### Computed values for films with (110) faces: surface energy and density of states near the Fermi level

The following table contains the surface energy and density of states near the Fermi level of 8 films with (110) faces. None of the values are measured. They were obtained from calculations with PBEsol in VASP.

| crystal | crystal structure | film | surface energy (J/m²) | DOS within 0.2 eV of the Fermi level (states/eV per atom) |
|---|---|---|---|---|
| HfTa2C3(110) | I4/mmm | 9.0 Å | 1.74 | 0.217 |
| TiGa(110) | P4/mmm | 9.8 Å | 1.64 | 0.826 |
| BaHg(110) | CsCl type | 8.7 Å | 0.50 | 0.882 |
| AlWAs(110) | I4mm | 9.3 Å | 2.00 | 0.617 |
| Al4CuPt(110) | Cmme | 8.9 Å | 1.30 | 0.404 |
| ZrCd2(110) | I4/mmm | 8.8 Å | 1.31 | 0.865 |
| W(110) | bcc | 9.0 Å | 3.58 | 0.704 |
| Hf(110) | fcc | 14.0 Å | 1.93 | 1.384 |

Knowing the surface energy of a crystal in this table does not allow a reliable guess at its density of states near the Fermi level. The highest surface energy in the table belongs to W(110) (3.58 J/m²), while BaHg(110) has the lowest (0.50 J/m²).